## Computed values of lattice parameter b, lattice parameter c and density for crystals of space group C222

The following table contains calculated lattice parameter b, lattice parameter c and density for 7 crystals of space group C222. The calculations used LDA as implemented in Quantum ESPRESSO.

| crystal | b (Å) | c (Å) | density (g/cm³) |
|---|---|---|---|
| Si2GeO6 | 8.94 | 5.618 | 2.9 |
| TiSi2O6 | 9.33 | 5.769 | 2.4 |
| Si2SnO6 | 9.44 | 5.832 | 3.2 |
| ZrSi2O6 | 9.82 | 5.954 | 2.7 |
| Ge2SnO6 | 9.68 | 6.096 | 3.7 |
| W2MoSi6 | 7.89 | 6.553 | 8.9 |
| W2MoGe6 | 8.24 | 6.709 | 11.4 |

The density is highest for W2MoGe6, at 11.4 g/cm³, and lowest for TiSi2O6, at 2.4 g/cm³. Crystals with a larger lattice parameter c generally have a higher density as well. TiSi2O6 and Si2GeO6 are one exception. TiSi2O6 has the larger lattice parameter c of the two, 5.769 Å compared with 5.618 Å, while its density, 2.4 g/cm³, is lower than that of Si2GeO6, 2.9 g/cm³.